### Crystals that contain zinc compared by volume per atom, band gap and Debye temperature

Using Quantum ESPRESSO with PBEsol, we obtained the volume per atom, band gap and Debye temperature of 11 crystals that contain zinc, listed in the table below. A calculation of this kind does not establish that a crystal can be made. Several of the crystals listed exist only on paper.

| crystal | structure | volume per atom (Å³) | band gap (eV) | elastic Debye temperature (K) |
|---|---|---|---|---|
| ZnCd3Te4 | P3m1 | 32.737 | 0.64 | 168.55 |
| ZnRh | CsCl type | 13.123 | 0.00 | 396.37 |
| ZnBeS2 | P3m1 | 16.651 | 2.94 | 466.42 |
| Zn2HgSe2S | I-4m2 | 23.211 | 0.35 | 226.43 |
| Zn2CdSe3 | P3m1 | 24.180 | 0.71 | 233.65 |
| Li2MgZnAs2 | P-4m2 | 18.187 | 1.01 | 401.02 |
| NaZnAs | P4/nmm | 19.968 | 0.41 | 278.15 |
| Mg5ZnSe6 | C2/m | 19.911 | 0.98 | 370.45 |
| ZnCdTeSe | Pmm2 | 28.009 | 0.48 | 200.79 |
| HfZnO3 | R3c | 11.482 | 3.57 | 448.30 |
| ZnCd2HgTe4 | P-4m2 | 32.759 | 0.28 | 164.06 |

As the Debye temperature grows, the volume per atom tends to fall, though not in every case. ZnBeS2 and ZnRh go against this tendency. ZnBeS2 has the higher Debye temperature (466.42 K against 396.37 K), yet its volume per atom, 16.651 Å³, is larger than that of ZnRh, 13.123 Å³. Averaged over the 4 crystals that contain cadmium, the Debye temperature is 191.76 K. The remaining crystals average 369.59 K. ZnBeS2 reaches the highest Debye temperature in the table (466.42 K), while ZnCd2HgTe4 has the lowest (164.06 K).